The following table reports calculated density of states near the Fermi level and work function for 10 films with (110) faces that contain tin, obtained with PBE in CP2K 2026.2. All calculations were performed on structures that had previously been relaxed with PBEsol.

| crystal | crystal structure | film | DOS within 0.2 eV of the Fermi level (states/eV per atom) | work function (eV) |
|---|---|---|---|---|
| Ti3Sn(110) | Fm-3m | 4.6 Å | 1.27 | 4.083 |
| Ni2AuSn(110) | Heusler | 6.5 Å | 0.64 | 4.856 |
| MnNi2Sn(110) | Heusler | 6.3 Å | 0.57 | 4.275 |
| Sn(110) | I4_1/amd | 4.1 Å | 0.56 | 4.554 |
| Al6Co5Cu5Sn4(110) | – | 10 Å, Sn at the surface | 0.55 | 4.169 |
| MgNi2Sn(110) | Heusler | 12.9 Å | 0.51 | 4.214 |
| SnSb(110) | rock salt | 12.9 Å | 0.42 | 4.364 |
| CuSn4(110) | Ccce | 5.6 Å | 0.41 | 4.350 |
| IrSnO4(110) | I4_1md | 6.9 Å | 0.39 | 6.329 |
| LiAg2Sn(110) | Heusler | 4.6 Å | 0.34 | 3.859 |

No systematic correlation between the work function and the density of states near the Fermi level is apparent in these data.